Calculated electron affinity, band gap and ionisation energy for films with (100) faces that contain tellurium

Below are 6 films with (100) faces that contain tellurium. For each, the electron affinity, band gap and ionisation energy were calculated with WC, using GPAW. The geometries were not relaxed with the same method. They had been relaxed with r2SCAN in advance.

| crystal | crystal structure | film | electron affinity (eV) | band gap (eV) | ionisation energy (eV) |
|---|---|---|---|---|---|
| Cd3TeSeS(100) | Imm2 | 6.5 Å | 4.17 | 1.21 | 5.37 |
| MgZn2Te3(100) | Imm2 | 10.9 Å | 3.45 | 1.92 | 5.37 |
| MgHg2Te3(100) | I-4m2 | 4.6 Å | 3.63 | 1.63 | 5.26 |
| Pb4Te3S(100) | C2/m | 21.8 Å | 4.39 | 0.71 | 5.10 |
| Cd2TeSe(100) | P4/nmm | 4.2 Å | 4.03 | 0.74 | 4.77 |
| Zn4TeSe2S(100) | I-42m | 11.4 Å | 3.95 | 0.73 | 4.68 |

The band gap spans a range from 0.71 eV for Pb4Te3S(100) to 1.92 eV for MgZn2Te3(100). On the whole, the electron affinity is smaller where the band gap is larger. This is a tendency, not a law. Cd3TeSeS(100) is an exception. Its band gap is larger than that of Zn4TeSe2S(100) (1.21 eV against 0.73 eV). Yet its electron affinity, 4.17 eV, is larger than that of Zn4TeSe2S(100), 3.95 eV. The 3 crystals that contain sulfur have a mean band gap of 0.88 eV. For the others, the mean is 1.43 eV.